The minimum optical phonon frequency, density, band gap and mean nearest-neighbour distance given here for 9 crystals of three elements were obtained by calculation, using PBEsol+D3(BJ) as implemented in SIESTA 5.4.2.

<table>
<tr><th>crystal</th><th>structure</th><th>min. optical phonon at Γ (cm⁻¹)</th><th>density (g/cm³)</th><th>band gap (eV)</th><th>mean nearest-neighbour distance (Å)</th></tr>
<tr><td>MgHgTe2</td><td>I-42d</td><td>17.6</td><td>6.012</td><td>1.02</td><td>2.773</td></tr>
<tr><td>Mg3ZnO4</td><td>Cmmm</td><td>178.7</td><td>4.508</td><td>3.48</td><td>2.095</td></tr>
<tr><td>MgCd4Se5</td><td>I-4m2</td><td>31.8</td><td>5.246</td><td>1.01</td><td>2.607</td></tr>
<tr><td>Al5As2P3</td><td>I-4m2</td><td>76.9</td><td>2.962</td><td>1.27</td><td>2.390</td></tr>
<tr><td>Cd2BrCl3</td><td>P-6m2</td><td>−41.9</td><td>3.822</td><td>0.84</td><td>2.548</td></tr>
<tr><td>Al3As2P</td><td>Imm2</td><td>88.8</td><td>3.321</td><td>1.32</td><td>2.392</td></tr>
<tr><td>Ga2AsP</td><td>R3m</td><td>63.2</td><td>4.803</td><td>1.14</td><td>2.374</td></tr>
<tr><td>Cd2SeS</td><td>P-6m2</td><td>75.5</td><td>6.716</td><td>0.29</td><td>2.733</td></tr>
<tr><td>Zn2TeS</td><td>P6_3mc</td><td>30.5</td><td>5.212</td><td>0.34</td><td>2.391</td></tr>
</table>

Looking at the band gap and the minimum optical phonon frequency side by side, the two tend to rise together. Not every pair follows the trend. MgHgTe2, whose band gap is larger than that of Cd2SeS (1.02 eV versus 0.29 eV), has a minimum optical phonon frequency of 17.6 cm⁻¹, which is lower than the 75.5 cm⁻¹ found for Cd2SeS. The minimum optical phonon frequency ranges from −41.9 cm⁻¹ for Cd2BrCl3 to 178.7 cm⁻¹ for Mg3ZnO4. A few of the phonon frequencies below carry a negative sign. This means they are imaginary, so the structure in question is not stable as it stands.